Using UPET 0.3.1 with PET-OMat-S, we computed the Young's modulus and elastic constant C13 of 11 crystals that contain vanadium, and the table reports the results.

```json
[
  {"crystal": "VCoSi4", "structure": "R-3m", "Young's modulus (GPa)": 169.0, "C13 (GPa)": 91.4},
  {"crystal": "HfVWC3", "structure": "P3m1", "Young's modulus (GPa)": 447.6, "C13 (GPa)": 179.3},
  {"crystal": "TaVCN", "structure": "P-6", "Young's modulus (GPa)": 340.2, "C13 (GPa)": 150.3},
  {"crystal": "VCo2Si2", "structure": "I4/mmm", "Young's modulus (GPa)": 165.5, "C13 (GPa)": 132.2},
  {"crystal": "VGeN2", "structure": "R-3m", "Young's modulus (GPa)": 245.6, "C13 (GPa)": 39.4},
  {"crystal": "Ba2VNiO6", "structure": "P4/mmm", "Young's modulus (GPa)": 175.7, "C13 (GPa)": 69.3},
  {"crystal": "TaV5N6", "structure": "P-6m2", "Young's modulus (GPa)": 592.1, "C13 (GPa)": 157.0},
  {"crystal": "NbVAg2O6", "structure": "R3", "Young's modulus (GPa)": 45.1, "C13 (GPa)": 62.7},
  {"crystal": "VMo2N3", "structure": "P-6", "Young's modulus (GPa)": 246.6, "C13 (GPa)": 176.9},
  {"crystal": "Ta3NbV2N6", "structure": "P-6", "Young's modulus (GPa)": 390.6, "C13 (GPa)": 161.7},
  {"crystal": "ZrVC2", "structure": "P-6m2", "Young's modulus (GPa)": 170.5, "C13 (GPa)": 85.0}
]
```

- Among these crystals, HfVWC3 has the highest elastic constant C13, 179.3 GPa, and VGeN2 the lowest, 39.4 GPa.
- The Young's modulus and the elastic constant C13 broadly rise together: a higher Young's modulus usually goes with a higher elastic constant C13.
- An example that departs from the trend is VGeN2. Its Young's modulus of 245.6 GPa lies above the 165.5 GPa of VCo2Si2, yet its elastic constant C13 is lower: 39.4 GPa against 132.2 GPa.
- One more departure from the trend concerns Ba2VNiO6 and VCoSi4, where the crystal with the higher Young's modulus, Ba2VNiO6 at 175.7 GPa against 169.0 GPa, does not have the expected elastic constant C13: its value of 69.3 GPa is lower than the 91.4 GPa found for VCoSi4.